**Crystals of space group Cm: shear modulus, volume per atom and longitudinal speed of sound**

The table below lists the shear modulus, volume per atom and longitudinal speed of sound of 16 crystals of space group Cm, all calculated with PET-OMat-S in UPET 0.3.1.

```json
[
  {"crystal": "TiTaSiGe", "shear modulus (GPa)": 56.95, "volume per atom (Å³)": 16.1, "longitudinal speed of sound (km/s)": 5.068},
  {"crystal": "Si3GeSnC", "shear modulus (GPa)": 38.12, "volume per atom (Å³)": 19.2, "longitudinal speed of sound (km/s)": 5.673},
  {"crystal": "Al3In2Sb3As2", "shear modulus (GPa)": 25.97, "volume per atom (Å³)": 29.5, "longitudinal speed of sound (km/s)": 4.237},
  {"crystal": "Al3Ga2As3P2", "shear modulus (GPa)": 42.00, "volume per atom (Å³)": 22.5, "longitudinal speed of sound (km/s)": 5.781},
  {"crystal": "Zr2Hf3C4N", "shear modulus (GPa)": 170.26, "volume per atom (Å³)": 12.6, "longitudinal speed of sound (km/s)": 6.681},
  {"crystal": "InB4P5", "shear modulus (GPa)": 95.07, "volume per atom (Å³)": 13.9, "longitudinal speed of sound (km/s)": 8.176},
  {"crystal": "V2CrRh5", "shear modulus (GPa)": 101.72, "volume per atom (Å³)": 13.6, "longitudinal speed of sound (km/s)": 5.764},
  {"crystal": "ScAl2Ga2InN6", "shear modulus (GPa)": 77.66, "volume per atom (Å³)": 12.5, "longitudinal speed of sound (km/s)": 7.325},
  {"crystal": "MgZn2HgTe4", "shear modulus (GPa)": 16.57, "volume per atom (Å³)": 32.5, "longitudinal speed of sound (km/s)": 3.280},
  {"crystal": "Si5SnC6", "shear modulus (GPa)": 156.09, "volume per atom (Å³)": 11.3, "longitudinal speed of sound (km/s)": 9.900},
  {"crystal": "Al5Ni2Cu2Ir", "shear modulus (GPa)": 68.17, "volume per atom (Å³)": 13.8, "longitudinal speed of sound (km/s)": 5.803},
  {"crystal": "HfNbAs4", "shear modulus (GPa)": 53.43, "volume per atom (Å³)": 19.4, "longitudinal speed of sound (km/s)": 4.506},
  {"crystal": "Mg6Se5S", "shear modulus (GPa)": 15.37, "volume per atom (Å³)": 26.3, "longitudinal speed of sound (km/s)": 4.691},
  {"crystal": "ZnGaCuS3", "shear modulus (GPa)": 34.41, "volume per atom (Å³)": 19.5, "longitudinal speed of sound (km/s)": 5.306},
  {"crystal": "AlGa5As6", "shear modulus (GPa)": 38.99, "volume per atom (Å³)": 23.8, "longitudinal speed of sound (km/s)": 4.840},
  {"crystal": "Si4Ge4SnPbC2", "shear modulus (GPa)": 38.59, "volume per atom (Å³)": 20.0, "longitudinal speed of sound (km/s)": 4.948}
]
```

As a rule of thumb, the volume per atom tends to be smaller where the shear modulus is higher. There are exceptions. Not every crystal fits, though. Al3Ga2As3P2 has a higher shear modulus than Si3GeSnC (42.00 GPa against 38.12 GPa), yet a larger volume per atom (22.5 Å³ against 19.2 Å³). No crystal here goes above the volume per atom of MgZn2HgTe4, which is 32.5 Å³, or below that of Si5SnC6, which is 11.3 Å³.